### Table of transverse speed of sound, band gap, mean nearest-neighbour distance and Poisson's ratio for a set of crystals that contain germanium

This report covers 12 crystals that contain germanium. Their transverse speed of sound, band gap, mean nearest-neighbour distance and Poisson's ratio were obtained from LDA calculations carried out in Quantum ESPRESSO 7.5 and are given in the following table.

```
crystal           structure  transverse speed of sound (km/s)  band gap (eV)  mean nearest-neighbour distance (Å)  Poisson's ratio
Mg2SiGeO6                R3                             5.126            5.0                               1.8371             0.25
Ca2SiGeO6             Fm-3m                             5.587            2.5                               1.9325             0.23
ZrPtGe         half-Heusler                             2.517            1.3                               2.6363             0.32
HfPtGe         half-Heusler                             2.259            1.2                               2.6277             0.33
SrMgGe         half-Heusler                             2.408            0.9                               2.9775             0.28
SiGe               wurtzite                             3.820            0.3                               2.3745             0.22
ZrMnIrGe              F-43m                             2.553            0.3                               2.6451             0.35
NiGe2              fluorite                             2.178            0.0                               2.4314             0.38
LiCo2Ge             Heusler                             3.737            0.0                               2.3630             0.26
PbGeO3     cubic perovskite                             3.522            0.0                               2.0602             0.24
SiGe              NiAs type                             2.522            0.0                               2.5866             0.34
LiAlGe         half-Heusler                             3.942            0.0                               2.5487             0.17
```

- The table shows a tendency for the Poisson's ratio to decrease as the transverse speed of sound increases, though not without exceptions.
- One departure from the trend concerns ZrMnIrGe and SrMgGe. With a transverse speed of sound of 2.553 km/s, ZrMnIrGe lies above SrMgGe at 2.408 km/s, but its Poisson's ratio, 0.35, is higher than that of SrMgGe, 0.28.
- Taking separately the 3 crystals that contain oxygen, one obtains a mean Poisson's ratio of 0.24. The other crystals give a mean of 0.29.
- At the upper end of the range, NiGe2 reaches a Poisson's ratio of 0.38. At the lower end stands LiAlGe, with 0.17.